Calculated values of the volume per atom and density follow for 10 crystals of space group Cm. The method is AM05, and the program is SIESTA 5.4.2. Unlike the other columns, the mean atomic mass is fixed by the chemical formula.

| crystal | volume per atom (Å³) | density (g/cm³) | mean atomic mass (u) |
|---|---|---|---|
| In2Ag2Sb | 21.9 | 8.6 | 113.43 |
| Zn2HgO3 | 13.5 | 7.8 | 63.22 |
| Cu6Te5Se | 23.4 | 6.5 | 91.52 |
| MnHgS2 | 22.8 | 5.8 | 79.91 |
| GaIn5As6 | 27.8 | 5.5 | 91.11 |
| Cu6SeS5 | 16.8 | 5.1 | 51.71 |
| Ga5In3SbAsP6 | 23.9 | 4.7 | 67.23 |
| MgZnO2 | 12.0 | 4.2 | 30.42 |
| Al2GaAsP2 | 21.5 | 3.4 | 43.43 |
| Ti4SN4O | 16.7 | 2.9 | 29.56 |

In most cases, a crystal whose volume per atom is larger also has a higher mean atomic mass. Ga5In3SbAsP6 and In2Ag2Sb run against this tendency. Ga5In3SbAsP6 has the larger volume per atom, 23.9 Å³ against 21.9 Å³, but its mean atomic mass, 67.23 u, is lower than the 113.43 u of In2Ag2Sb. Another counterexample: the volume per atom is larger for Al2GaAsP2 (21.5 Å³) than for Zn2HgO3 (13.5 Å³), whereas the mean atomic mass is lower for Al2GaAsP2 (43.43 u) than for Zn2HgO3 (63.22 u). The volume per atom ranges from 12.0 Å³ for MgZnO2 to 27.8 Å³ for GaIn5As6.